## Calculated minimum direct gaps, crystals that contain arsenic

Runs in VASP 6.6.1 with r2SCAN+D3(BJ) gave the minimum direct gaps of the 14 crystals that contain arsenic listed in the table. Geometry: relaxed with PBE+D3(BJ) prior to the calculations recorded here. Unlike the other columns, the mean atomic mass followed directly from the formula.

| crystal | minimum direct gap (eV) | mean atomic mass (u) |
|---|---|---|
| SbAsF6 (Pm) | 5.5 | 39 |
| Sb2As2Te3Se3 (Pm) | 0.4 | 101 |
| As2Se3 (C2/m) | 0.8 | 77 |
| AgBiAsCl (R3m) | 1.3 | 107 |
| BiAsTeSe2 (R3m) | 0.6 | 114 |
| AsF5 (I4/m) | 4.5 | 28 |
| MgZnAsCl (P3m1) | 0.2 | 50 |
| Sb3As5O12 (P1) | 3.7 | 47 |
| SnPbAs2 (R3m) | 0.6 | 119 |
| As5P3O12 (P1) | 3.6 | 33 |
| GaBAsN (P-6m2) | 0.9 | 42 |
| Bi3As5O12 (P1) | 3.0 | 60 |
| CuBiAsCl (P3m1) | 1.0 | 96 |
| Zn2AsI (P3m1) | 0.7 | 83 |

The table showed a tendency for the minimum direct gap to be smaller in crystals whose mean atomic mass was higher. AgBiAsCl and MgZnAsCl were one exception. Although AgBiAsCl had the higher mean atomic mass (107 u, against 50 u for MgZnAsCl), its minimum direct gap of 1.3 eV was larger than the 0.2 eV of MgZnAsCl. The mean minimum direct gap was 3.4 eV among the 3 crystals that contain oxygen and 1.5 eV among the rest.